Table of band gap, electron affinity, ionisation energy and surface energy for films that contain hydrogen

What follows is a table of band gap, electron affinity, ionisation energy and surface energy for 10 films that contain hydrogen, computed with VASP at the PBEsol level.

| crystal | crystal structure | film | band gap (eV) | electron affinity (eV) | ionisation energy (eV) | surface energy (J/m²) |
|---|---|---|---|---|---|---|
| Na2HF(110) | P4/mmm | 7.0 Å | 3.759 | 0.7 | 4.45 | 0.25 |
| Rb2CaH4(001) | I4/mmm | 7.3 Å | 2.949 | 1.0 | 3.94 | 0.14 |
| BaH2(010) | Pnma | 4.1 Å | 2.579 | 1.6 | 4.14 | 0.46 |
| Cs3HF2(001) | Immm | 12.8 Å | 2.510 | 0.7 | 3.16 | 0.26 |
| Cs2HF(11-20) | R-3m | 6.5 Å | 2.403 | 0.8 | 3.16 | 0.25 |
| AgHF2(11-20) | R-3m | 5.5 Å | 1.996 | 3.9 | 5.91 | 0.20 |
| InHO2(100) | Pmn2_1 | 9.9 Å | 1.656 | 4.9 | 6.54 | 1.25 |
| Sr2MgH6(10-10) | P-3m1 | 18.7 Å | 1.641 | 1.2 | 2.80 | 0.75 |
| SrCdSnH2(11-20) | P3m1 | 11.9 Å | 0.321 | 4.0 | 4.27 | 0.61 |
| SrAlSnH(11-20) | P3m1 | 8.9 Å | 0.267 | 3.6 | 3.90 | 0.83 |

The band gap ranges from 0.267 eV for SrAlSnH(11-20) up to 3.759 eV for Na2HF(110). In general, the surface energy runs against the band gap: where the band gap is larger, the surface energy is usually lower. One departure from this trend is BaH2(010): its band gap of 2.579 eV is larger than that of AgHF2(11-20) (1.996 eV), yet its surface energy, 0.46 J/m², is higher than the 0.20 J/m² of AgHF2(11-20). The crystals InHO2(100) and SrCdSnH2(11-20) likewise depart from the tendency. Although InHO2(100) has the larger band gap of the two, 1.656 eV against 0.321 eV for SrCdSnH2(11-20), it shows the higher surface energy, 1.25 J/m² against 0.61 J/m². The band gap hardly separates InHO2(100) (1.656 eV) from Sr2MgH6(10-10) (1.641 eV), while the surface energy does: 1.25 J/m² against 0.75 J/m².